This table lists the Young's modulus and elastic constant C12 of 8 elemental crystals, which I calculated with MACE-MPA-0 in MACE 0.3.16.

\begin{tabular}{lrr}
\hline
crystal & Young's modulus (GPa) & C12 (GPa) \\
\hline
Na (bcc) & 7.0 & 6.91 \\
Li (fcc) & 10.7 & 12.69 \\
Bi (R-3m) & 19.4 & 23.70 \\
Sr (fcc) & 19.8 & 10.70 \\
Pm (fcc) & 53.1 & 23.58 \\
Ag (fcc) & 71.2 & 73.51 \\
Ru (fcc) & 527.0 & 220.51 \\
C (diamond) & 877.0 & 169.16 \\
\hline
\end{tabular}

On the whole, a higher elastic constant C12 goes with a higher Young's modulus in this table. Li has a higher elastic constant C12 than Sr (12.69 GPa against 10.70 GPa), yet its Young's modulus is lower (10.7 GPa against 19.8 GPa). The Young's modulus is highest for C, at 877.0 GPa, and lowest for Na, at 7.0 GPa.